# Table of distance to the site's neighbours and maximum gap near the Fermi level for phosphorus-doped crystals

The table below lists the distance to the site's neighbours and maximum gap near the Fermi level of 12 phosphorus-doped crystals. All values were calculated with PBEsol in GPAW 26.7.0.

```
crystal    crystal structure                            defect  mean distance to neighbours (Å)  max. gap near the Fermi level (eV)
Al4Te2SeS                  –  P-doped, sheet, cell of 32 atoms                             2.35                                1.18
Si9Ge                    R3m         P-doped, cell of 40 atoms                             2.34                                0.39
Na2Ge2Se5               Cmcm         P-doped, cell of 36 atoms                             2.25                                0.78
MnSe                    R-3m         P-doped, cell of 28 atoms                             2.38                                0.27
GeS                        –  P-doped, sheet, cell of 32 atoms                             2.50                                0.82
BiSbTeSe2                  –  P-doped, sheet, cell of 20 atoms                             2.67                                0.81
Si5Ge                  I-4m2         P-doped, cell of 30 atoms                             2.37                                0.48
NaAsF6                   R-3         P-doped, cell of 32 atoms                             1.63                                5.09
BAs              zinc blende         P-doped, cell of 54 atoms                             1.99                                1.08
MgSc2Se4            I4_1/amd         P-doped, cell of 28 atoms                             2.56                                0.81
MoSe2                      –  P-doped, sheet, cell of 36 atoms                             2.42                                1.50
Ba3Zr2O7              I4/mmm         P-doped, cell of 24 atoms                             2.65                                1.68
```

Among these crystals, P-doped NaAsF6 reaches the largest maximum gap near the Fermi level. The crystal with the smallest maximum gap near the Fermi level is P-doped MnSe. The distance to the site's neighbours does not follow the maximum gap near the Fermi level in any evident way.